Table of outward shift of the neighbours, maximum shift of a host atom and defect formation energy: carbon vacancies

The following 14 carbon vacancies were calculated with PBEsol in the unnamed code, and the table reports their outward shift of the neighbours, maximum shift of a host atom and defect formation energy.

| crystal | crystal structure | defect | mean outward shift of neighbours (Å) | max. shift of a host atom (Å) | defect formation energy (eV) |
|---|---|---|---|---|---|
| CaC2 | I4/mmm | C vacancy, cell of 47 atoms | -0.3 | 0.301 | 3.01 |
| Si6GeC5 | Pmm2 | C vacancy (site 3 of 3), cell of 47 atoms | -0.1 | 0.341 | 3.42 |
| SnC | P6_3mc | C vacancy (site 1 of 2), cell of 31 atoms | -0.1 | 0.107 | 1.89 |
| Si5SnC6 | P3m1 | C vacancy (site 5 of 6), cell of 47 atoms | 0.0 | 0.140 | 3.70 |
| Si4SnC5 | Cm | C vacancy (site 3 of 5), cell of 29 atoms | 0.0 | 0.109 | 4.47 |
| Ta3CN2 | R32 | C vacancy, cell of 23 atoms | 0.0 | 0.022 | 2.13 |
| Ti3Ta3Al2C4 | P3m1 | C vacancy (site 2 of 4), cell of 47 atoms | 0.1 | 0.056 | 2.67 |
| Ti3SiC2 | P6_3/mmc | C vacancy, cell of 47 atoms | 0.1 | 0.068 | 2.33 |
| Ti5Al2C3 | R-3m | C vacancy (site 1 of 2), cell of 39 atoms | 0.1 | 0.064 | 2.41 |
| Ti3NbCN3 | R3m | C vacancy, cell of 31 atoms | 0.1 | 0.085 | 0.95 |
| C | P6_3/mmc | C vacancy, cell of 71 atoms | 0.1 | 0.121 | 6.49 |
| WMoSi4C6 | P3m1 | C vacancy (site 2 of 6), cell of 47 atoms | 0.2 | 0.627 | 1.82 |
| ZnAl3C3 | R3m | C vacancy (next to 3 Al and 3 Zn), cell of 27 atoms | 0.2 | 0.241 | -1.41 |
| SiC4 | R-3m | C vacancy (site 4 of 4), cell of 69 atoms | 0.3 | 0.297 | 4.18 |

Of all entries, the C vacancy in WMoSi4C6 shows the largest maximum shift of a host atom (0.627 Å). At the other end stands the C vacancy in Ta3CN2, with 0.022 Å. In this set of crystals, the maximum shift of a host atom shows no clear dependence on the defect formation energy. The 4 crystals that contain titanium have a mean maximum shift of a host atom of 0.068 Å, compared with 0.231 Å for the others.